Below are elastic constant C11, elastic constant C13 and lattice parameter a of 8 crystals of space group I-42m that contain sulfur. All values come from PBEsol calculations run in VASP.

| crystal | C11 (GPa) | C13 (GPa) | a (Å) |
|---|---|---|---|
| GaCu2BS4 | 146.53 | 84.77 | 4.9779 |
| NbCu3S4 | 107.46 | 81.36 | 5.2724 |
| AlGaAg2S4 | 86.66 | 64.88 | 5.2797 |
| BeAg2GeS4 | 87.17 | 64.19 | 5.0512 |
| ScGaAg2S4 | 82.38 | 61.56 | 5.6113 |
| BeAg2SnS4 | 82.59 | 61.15 | 5.2367 |
| BeAg2PbS4 | 75.97 | 61.13 | 5.4102 |
| CsAg2PS4 | 62.51 | 31.06 | 6.6201 |

The lattice parameter a ranges from 4.9779 Å for GaCu2BS4 to 6.6201 Å for CsAg2PS4. As a rule, though not without exceptions, a crystal with a larger lattice parameter a has a lower elastic constant C11. The comparison between NbCu3S4 and BeAg2GeS4 breaks the pattern. The lattice parameter a is 5.2724 Å for NbCu3S4 and 5.0512 Å for BeAg2GeS4, but the elastic constant C11 of NbCu3S4, 107.46 GPa, is higher than the 87.17 GPa found for BeAg2GeS4. Replacing one element by the next one down its group raises the lattice parameter a at every step: BeAg2GeS4 5.0512 Å, BeAg2SnS4 5.2367 Å, BeAg2PbS4 5.4102 Å.

Caveat: the calculations say nothing on whether all these crystals can be made, and some are paper crystals only.